# Crystals that contain germanium: mean nearest-neighbour distance and density of states near the Fermi level

Calculated with r2SCAN in VASP 6.6.1: mean nearest-neighbour distance and density of states near the Fermi level of 9 crystals that contain germanium.

```
crystal,structure,mean nearest-neighbour distance (Å),DOS within 0.2 eV of the Fermi level (states/eV per atom)
Al5GeSn2,P3m1,2.6981,0.376
W2Ge3,I4/mmm,2.6811,0.487
ThPt2Ge2,P4/nmm,2.6458,0.359
CuGe,P2_13,2.5892,0.338
GeSn,P-6m2,2.5654,0.025
Ge2Sn,P3m1,2.5429,0.038
Pd2SiGe,P2_1,2.4809,0.268
CdGeB4,Pmmm,2.0686,0.211
ZnSi2GeN4,I-4,1.8577,0.080
```

2.6981 Å for Al5GeSn2 is the largest mean nearest-neighbour distance listed. The smallest is 1.8577 Å, for ZnSi2GeN4. Density of states near the Fermi level and mean nearest-neighbour distance tend to rise together. A higher density of states near the Fermi level usually comes with a larger mean nearest-neighbour distance. CdGeB4 and GeSn go against this. CdGeB4 has the higher density of states near the Fermi level (0.211 states/eV per atom against 0.025 states/eV per atom), yet its mean nearest-neighbour distance is smaller: 2.0686 Å against 2.5654 Å.